### A table of crystals of space group P2_1/m with their bulk modulus and density

In this exercise we look at 14 crystals of space group P2_1/m. For each one, the bulk modulus and density were calculated with MACE-MPA-0+D3(BJ), using MACE.

\begin{tabular}{lrr}
\hline
crystal & bulk modulus (GPa) & density (g/cm³) \\
\hline
ScAlInN3 & 223.4 & 5.9 \\
LuYO3 & 159.5 & 8.0 \\
La2Si2O7 & 94.5 & 4.6 \\
HfGeO4 & 91.0 & 7.8 \\
TiVO4 & 62.8 & 2.7 \\
LaLuS3 & 55.4 & 5.5 \\
CdBiClO2 & 51.6 & 6.8 \\
AgSO3 & 48.3 & 4.8 \\
CdBiBrO2 & 46.8 & 7.2 \\
ThS3 & 45.4 & 5.6 \\
CuSO3 & 42.2 & 3.9 \\
BiSbTe2Se & 33.8 & 7.1 \\
Hf2TeSe3 & 27.5 & 7.8 \\
Sb4Te3S3 & 23.8 & 5.6 \\
\hline
\end{tabular}

Comparing bulk modulus with density, we find no clear relation between the two in this table. The highest density in the table belongs to LuYO3 (8.0 g/cm³). The lowest belongs to TiVO4 (2.7 g/cm³).